## Density of states near the Fermi level and defect formation energy for point defects in crystals that contain niobium

The table below lists the density of states near the Fermi level and defect formation energy of 13 point defects in crystals that contain niobium, all calculated with PBE in CP2K.

```
crystal	crystal structure	defect	DOS within 0.4 eV of the Fermi level (states/eV per atom)	defect formation energy (eV)
Nb3Rh	Pm-3n	Rh-on-Nb antisite, cell of 32 atoms	0.942	-0.56
TiNbMo2	C2/m	C interstitial, cell of 33 atoms	0.919	-0.15
Ta2NbN3	P-6	Nb-on-Ta antisite (3-fold site), cell of 36 atoms	0.123	0.11
TaNbVN3	Amm2	V-on-Ta antisite, cell of 30 atoms	0.172	0.17
NbVC2	R-3m	V-on-Nb antisite, cell of 28 atoms	0.484	0.31
Nb4C3N	Fmm2	C vacancy (site 1 of 2), cell of 23 atoms	0.573	0.89
Ti2TaNbSi4	Pmmm	Ta vacancy, cell of 31 atoms	0.595	1.54
Ba2ZrNbO6	P4/mmm	Li interstitial, cell of 31 atoms	0.226	1.86
Ti3NbSi4	Pmmm	Si vacancy (site 2 of 2), −1.2% biaxial strain in the (001) plane, cell of 31 atoms	0.629	1.88
TiNb2Al9	C2/m	Nb vacancy, cell of 35 atoms	0.304	2.54
ZrNbC2	R-3m	N interstitial, cell of 29 atoms	0.275	3.06
TaNbC2	R-3m	N interstitial, cell of 33 atoms	0.310	3.73
ZrNbO4	P-4m2	O vacancy (next to 2 Nb), cell of 23 atoms	0.342	4.33
```

In this set, no crystal has a defect formation energy above that of the O vacancy in ZrNbO4 (4.33 eV), and none has one below that of the Rh-on-Nb antisite in Nb3Rh (-0.56 eV). The defect formation energy does not follow the density of states near the Fermi level in any clear way for these crystals. Of the crystals in the table, 3 contain zirconium. Their mean defect formation energy is 3.08 eV, compared with 1.05 eV for all the others.